This page lists the substitution energy and change in volume per atom of 12 bismuth-doped crystals. I calculated all values with rev-vdW-DF2 in VASP.

| crystal | crystal structure | defect | substitution energy (eV) | change in volume (%) |
|---|---|---|---|---|
| NbSe2 | P-6m2 | Bi-doped, cell of 36 atoms | 1.754 | 0.5 |
| NbMoSe4 | P-6m2 | Bi-doped, cell of 24 atoms | 4.183 | 4.9 |
| InSe | P-6m2 | Bi-doped, cell of 32 atoms | 1.863 | 1.3 |
| MoTeSe | P6_3mc | Bi-doped, cell of 24 atoms | 1.319 | -0.3 |
| GeSiC2 | P-6m2 | Bi-doped, cell of 36 atoms | 3.419 | 6.4 |
| CuSn3O4 | P4mm | Bi-doped, cell of 32 atoms | -1.312 | 5.6 |
| WMoTe2S2 | P3m1 | Bi-doped, cell of 24 atoms | 3.791 | 4.2 |
| WMoTe2Se2 | P3m1 | Bi-doped, +2.25% biaxial strain in the (0001) plane, cell of 24 atoms | 3.527 | 1.4 |
| WMoTe3S | P-3m1 | Bi-doped, cell of 36 atoms | 1.359 | 0.0 |
| SnO | P4/nmm | Bi-doped, cell of 32 atoms | 1.407 | -2.0 |
| SnSe2 | CdI2 type | Bi-doped, cell of 27 atoms | 1.312 | -0.5 |
| HfVTe4 | P2/m | Bi-doped, cell of 24 atoms | 1.085 | 5.4 |

In this set, substitution energy and change in volume per atom do not seem to be related in any clear way. Substitution energy ranges from -1.312 eV for Bi-doped CuSn3O4 up to 4.183 eV for Bi-doped NbMoSe4. Mean substitution energy: 0.469 eV for the 3 crystals that contain tin, 2.478 eV for all others.

The defects are neutral, and their energies are for atoms exchanged with the pure elements.